# Crystals that contain iodine: calculated density, band gap and mean nearest-neighbour distance

Below are calculated values of the density, band gap and mean nearest-neighbour distance for 12 crystals that contain iodine, obtained with PBE+D3(BJ) in ABINIT 10.8.3. Measured band gaps are usually larger than those calculated with PBE+D3(BJ).

```json
[
  {"crystal": "Sb2IBrO2", "structure": "P4mm", "density (g/cm³)": 6.2, "band gap (eV)": 1.3, "mean nearest-neighbour distance (Å)": 2.587},
  {"crystal": "In2IBrO2", "structure": "P4mm", "density (g/cm³)": 6.2, "band gap (eV)": 0.0, "mean nearest-neighbour distance (Å)": 2.536},
  {"crystal": "LiAuICl", "structure": "Pmm2", "density (g/cm³)": 5.8, "band gap (eV)": 1.3, "mean nearest-neighbour distance (Å)": 2.516},
  {"crystal": "CdI2", "structure": "CdI2 type", "density (g/cm³)": 5.7, "band gap (eV)": 2.3, "mean nearest-neighbour distance (Å)": 2.999},
  {"crystal": "NaAg3I4", "structure": "P-43m", "density (g/cm³)": 4.9, "band gap (eV)": 1.8, "mean nearest-neighbour distance (Å)": 2.850},
  {"crystal": "SrPbAsI", "structure": "Pmm2", "density (g/cm³)": 4.6, "band gap (eV)": 0.2, "mean nearest-neighbour distance (Å)": 2.941},
  {"crystal": "Mg4I7Br", "structure": "P3m1", "density (g/cm³)": 4.5, "band gap (eV)": 3.5, "mean nearest-neighbour distance (Å)": 2.846},
  {"crystal": "Mg4I3Br5", "structure": "Cm", "density (g/cm³)": 4.1, "band gap (eV)": 3.7, "mean nearest-neighbour distance (Å)": 2.737},
  {"crystal": "KI", "structure": "rock salt", "density (g/cm³)": 3.2, "band gap (eV)": 4.0, "mean nearest-neighbour distance (Å)": 3.506},
  {"crystal": "K4I3Cl", "structure": "Pm-3m", "density (g/cm³)": 2.9, "band gap (eV)": 4.2, "mean nearest-neighbour distance (Å)": 3.441},
  {"crystal": "K2CaH2I2", "structure": "P4/mmm", "density (g/cm³)": 2.8, "band gap (eV)": 3.5, "mean nearest-neighbour distance (Å)": 2.779},
  {"crystal": "K2ICl", "structure": "P4/mmm", "density (g/cm³)": 2.6, "band gap (eV)": 4.3, "mean nearest-neighbour distance (Å)": 3.356}
]
```

The band gap and the mean nearest-neighbour distance broadly rise together: a larger band gap usually comes with a larger mean nearest-neighbour distance. Mg4I3Br5 and SrPbAsI run against this tendency. Although the band gap of Mg4I3Br5 is larger, 3.7 eV as against 0.2 eV, its mean nearest-neighbour distance (2.737 Å) is smaller than that of SrPbAsI (2.941 Å).